The table below lists the bulk modulus, volume per atom and shear modulus of 8 crystals that contain gallium, which I calculated with MACE-MPA-0 in MACE 0.3.16.

```
crystal	bulk modulus (GPa)	volume per atom (Å³)	shear modulus (GPa)
GaIn2Te3 (Immm)	39.72	29.311	17.8
AlGa4BSb6 (Cm)	54.21	27.741	26.0
Lu2MgGa (Heusler)	56.03	23.165	29.4
Lu3GaO6 (Cm)	61.84	13.601	35.2
Al2Ga3InP3N3 (P31m)	87.77	15.998	45.7
Al2Ga3Fe5 (C2/m)	123.74	12.698	47.2
ScGaO3 (R3)	141.23	11.435	72.1
Mn3Ga2Co6Ge (P-3m1)	177.36	11.815	91.2
```

There is a general tendency for the volume per atom to be smaller when the bulk modulus is higher. For Al2Ga3InP3N3 and Lu3GaO6, the trend is reversed: Al2Ga3InP3N3 has the higher bulk modulus of the two (87.77 GPa and 61.84 GPa), but the volume per atom of Al2Ga3InP3N3 (15.998 Å³) is larger than that of Lu3GaO6 (13.601 Å³). In this set, the volume per atom is largest for GaIn2Te3 and smallest for ScGaO3.

I should add that these results say nothing about whether each crystal can actually be made. Some have not been made and exist only on paper.